Calculated mean nearest-neighbour distance, Poisson's ratio and longitudinal speed of sound of crystals of four elements

For this part of the work we calculated the mean nearest-neighbour distance, Poisson's ratio and longitudinal speed of sound of 13 crystals of four elements, using PET-OMAD-S as implemented in UPET, and the results are collected in the table below.

| crystal | structure | mean nearest-neighbour distance (Å) | Poisson's ratio | longitudinal speed of sound (km/s) |
|---|---|---|---|---|
| Cd2SnPb2Se5 | R3m | 2.916 | 0.320 | 3.3 |
| TiW2SnS8 | C2/m | 2.415 | 0.244 | 3.7 |
| TaNbW2S8 | Pm | 2.387 | -0.117 | 4.2 |
| In5As2P2N | R3m | 2.450 | 0.314 | 4.3 |
| Al4GaSb4As | Cm | 2.586 | 0.264 | 4.6 |
| Ca2CdCuS4 | P4/mmm | 2.708 | 0.293 | 5.4 |
| Ba2TaGaO6 | P4/mmm | 2.136 | 0.238 | 6.0 |
| AlGa3P3N | R3m | 2.132 | 0.263 | 6.4 |
| Zr2AlWN4 | Cm | 2.071 | 0.309 | 6.7 |
| ZrTi2WN2 | Amm2 | 2.062 | 0.262 | 6.7 |
| HfNbV2N4 | P-6m2 | 2.102 | 0.274 | 7.3 |
| K2TaNbO6 | Fm-3m | 2.158 | 0.242 | 7.6 |
| Si4GeSnC6 | Cm | 1.908 | 0.205 | 9.1 |

- There is a general tendency for the longitudinal speed of sound to be lower where the mean nearest-neighbour distance is larger, even if not every crystal follows it.
- The comparison between Ca2CdCuS4 and TiW2SnS8 runs the other way. Although the mean nearest-neighbour distance of Ca2CdCuS4 is larger, at 2.708 Å against 2.415 Å, its longitudinal speed of sound is higher, at 5.4 km/s against 3.7 km/s.
- For the rest of the table the mean longitudinal speed of sound is 6.2 km/s, whereas for the 3 crystals that contain sulfur it is 4.4 km/s.
- The highest longitudinal speed of sound in the table belongs to Si4GeSnC6 (9.1 km/s), and the lowest to Cd2SnPb2Se5 (3.3 km/s).

Calculations of this kind do not show whether all of these crystals can actually be made, and some of them exist only on paper.